# Calculated defect formation energy and gap between filled and empty levels of point defects in crystals that contain sulfur

For 12 point defects in crystals that contain sulfur, the defect formation energy and gap between filled and empty levels were calculated with PBEsol using VASP 6.6.1, and the results are collected below.

| crystal | crystal structure | defect | defect formation energy (eV) | gap between filled and empty levels (eV) |
|---|---|---|---|---|
| Mg2ZnCdS4 | R3m | Mg-on-Zn antisite, cell of 32 atoms | -1.30 | 1.98 |
| PbS | rock salt | Li interstitial, cell of 33 atoms | -0.43 | 0.00 |
| CdZnS2 | P3m1 | Cd-on-Zn antisite, cell of 36 atoms | 0.27 | 1.32 |
| Cu2ZnSnS4 | I-42m | Cu vacancy, cell of 31 atoms | 0.79 | 0.00 |
| In2CS | P3m1 | S-on-In antisite (4-fold site), cell of 36 atoms | 0.94 | 0.00 |
| KCu3S2 | C2/m | S-on-Cu antisite (10-fold site), cell of 36 atoms | 1.17 | 0.00 |
| NbCu3S4 | P-43m | Nb-on-Cu antisite, cell of 32 atoms | 1.27 | 0.00 |
| LaCuSO | P4/nmm | H interstitial, +1% biaxial strain in the (001) plane, cell of 33 atoms | 2.12 | 0.00 |
| HfTeS | – | Te vacancy, sheet, cell of 35 atoms | 2.26 | 0.00 |
| Zn2TeS | R3m | Zn-on-Te antisite, cell of 28 atoms | 2.64 | 0.42 |
| SnS2 | Fd-3m | S-on-Sn antisite, cell of 24 atoms | 3.37 | 0.84 |
| CrCuS2 | R3m | Cu-on-S antisite (4-fold site), cell of 28 atoms | 4.02 | 0.00 |

Of all entries, the Cu-on-S antisite in CrCuS2 has the highest defect formation energy, at 4.02 eV, and the Mg-on-Zn antisite in Mg2ZnCdS4 the lowest defect formation energy, at -1.30 eV. Knowing the gap between filled and empty levels of a crystal here says little about its defect formation energy. The energies listed are for neutral defects. Atoms removed or added are exchanged with the pure elements.